Crystals of space group P4/nmm that contain germanium: lattice parameter a and formation energy

SevenNet was used with SevenNet-0 for all entries. The table holds lattice parameter a and formation energy. It covers 7 crystals of space group P4/nmm that contain germanium.

```
crystal    a (Å)  formation energy (eV/atom)
NiRuGe    3.5622                      −0.253
CaBe2Ge2  4.0690                      −0.289
PdRuGe    3.8089                      −0.315
NiPtGe    3.6804                      −0.382
TiGeSb    3.7254                      −0.497
CaNiGe    4.1186                      −0.584
ThNi2Ge2  4.1884                      −0.741
```

A higher formation energy mostly goes with a smaller lattice parameter a. The link is not strict. Not every pair fits. CaBe2Ge2 has the higher formation energy, −0.289 eV/atom compared with −0.382 eV/atom for NiPtGe. Its lattice parameter a, 4.0690 Å, is larger than the 3.6804 Å of NiPtGe. The top value of the formation energy belongs to NiRuGe: −0.253 eV/atom. The bottom value belongs to ThNi2Ge2: −0.741 eV/atom.